# Crystals with the Heusler structure that contain tin compared by formation energy and net spin moment per atom

We calculated the formation energy and net spin moment per atom of 16 crystals with the Heusler structure that contain tin with PBEsol in GPAW 26.7.0, and the table summarizes the results.

| crystal | formation energy (eV/atom) | net moment per atom (μB) |
|---|---|---|
| VFe2Sn | −0.077 | 0.22 |
| MnNi2Sn | −0.167 | 0.99 |
| CoAg2Sn | 0.336 | 0.36 |
| Co2NiSn | 0.029 | 0.64 |
| VCo2Sn | −0.120 | 0.74 |
| TaCo2Sn | −0.174 | 0.36 |
| FeCo2Sn | −0.033 | 1.38 |
| MnAg2Sn | 0.190 | 1.03 |
| FeRu2Sn | 0.004 | 1.03 |
| FeRh2Sn | −0.240 | 0.89 |
| CoNi2Sn | −0.032 | 0.38 |
| ZrCo2Sn | −0.443 | 0.50 |
| TiCo2Sn | −0.426 | 0.50 |
| FeOs2Sn | 0.407 | 0.97 |
| MnCo2Sn | −0.112 | 1.25 |
| HfCo2Sn | −0.436 | 0.49 |

The formation energy ranges from −0.443 eV/atom for ZrCo2Sn to 0.407 eV/atom for FeOs2Sn. The formation energy and the net spin moment per atom do not appear to be related in any clear way for these crystals. For TiCo2Sn −0.426 eV/atom, ZrCo2Sn −0.443 eV/atom, HfCo2Sn −0.436 eV/atom, where one element moves down its group and the rest is unchanged, the formation energy neither increases nor decreases consistently.